Computed defect formation energy and outward shift of the neighbours of palladium vacancies

I calculated defect formation energy and outward shift of the neighbours for 12 palladium vacancies with r2SCAN, using VASP 6.6.1. The results are collected in the table below.

```
crystal	crystal structure	defect	defect formation energy (eV)	mean outward shift of neighbours (Å)
Ti2PdIrSi4	Pm	Pd vacancy, cell of 31 atoms	0.9	-0.17
LiPd2Ge	Heusler	Pd vacancy, cell of 31 atoms	0.6	-0.16
LiGa2Pd	Heusler	Pd vacancy, cell of 31 atoms	2.4	-0.10
LiPd2Sn	Heusler	Pd vacancy, cell of 31 atoms	0.8	-0.10
LiPd7	Fm-3m	Pd vacancy (next to 2 Li and 10 Pd), cell of 31 atoms	1.3	-0.05
PdRuSi4	R-3m	Pd vacancy, cell of 23 atoms	2.0	-0.04
CaPdPb	P-62m	Pd vacancy (next to 3 Ca and 6 Pb), cell of 26 atoms	1.3	-0.03
ZrPd3	Cu3Au type	Pd vacancy, cell of 31 atoms	2.3	-0.03
Al2Pd3	I4/mmm	Pd vacancy (14-fold site), cell of 24 atoms	0.3	-0.02
Pd6Si2Ge	P-62m	Pd vacancy (11-fold site), cell of 26 atoms	1.4	0.01
Pd2As	P-62m	Pd vacancy (11-fold site), cell of 26 atoms	0.0	0.01
NaPd3O4	Pm-3n	Pd vacancy, cell of 31 atoms	3.4	0.05
```

Of all the crystals, the Pd vacancy in NaPd3O4 has the largest outward shift of the neighbours, at 0.05 Å, and the Pd vacancy in Ti2PdIrSi4 has the smallest, at -0.17 Å. The outward shift of the neighbours and the defect formation energy do not appear to be related in any clear way here. For the 4 crystals that contain lithium, the outward shift of the neighbours averages -0.10 Å. For all other crystals in the table it averages -0.03 Å.